The table below collects the minimum direct gap and mean nearest-neighbour distance of 10 films that contain lanthanum, all of which were calculated at the PBEsol level with VASP 6.6.1.

| crystal | crystal structure | film | minimum direct gap (eV) | mean nearest-neighbour distance (Å) |
|---|---|---|---|---|
| La2BiSb(11-20) | R-3m | 4.6 Å | 0.76 | 3.0819 |
| LaNiBi(110) | half-Heusler | 9.4 Å | 0.37 | 2.6454 |
| NaLaO2(001) | I4_1/amd | 8.5 Å | 2.11 | 2.3729 |
| LaCuSeO(100) | P4/nmm | 6.0 Å | 1.05 | 2.3200 |
| BaLa2ZrO6(001) | P2_1/c | 9.0 Å | 2.62 | 2.1306 |
| LaScO3(001) | Pnma | 8.5 Å | 3.57 | 2.1106 |
| SrLaGaO4(100) | I4mm | 5.8 Å | 2.28 | 2.0761 |
| LaNbO4(001) | I4_1/a | 5.7 Å | 4.18 | 1.9396 |
| LaVO4(110) | I4_1/amd | 7.9 Å | 2.91 | 1.8315 |
| KLaC2O6(010) | Cm | 5.2 Å | 4.19 | 1.5255 |

- Taken together, the entries show the mean nearest-neighbour distance falling as the minimum direct gap grows in most cases, so that a larger minimum direct gap mostly goes with a smaller mean nearest-neighbour distance.
- One pair that goes against it is La2BiSb(11-20) and LaNiBi(110). Although La2BiSb(11-20) has the larger minimum direct gap, 0.76 eV compared with 0.37 eV, its mean nearest-neighbour distance of 3.0819 Å is larger than the 2.6454 Å of LaNiBi(110).
- The mean nearest-neighbour distance spans the range from 1.5255 Å for KLaC2O6(010) to 3.0819 Å for La2BiSb(11-20).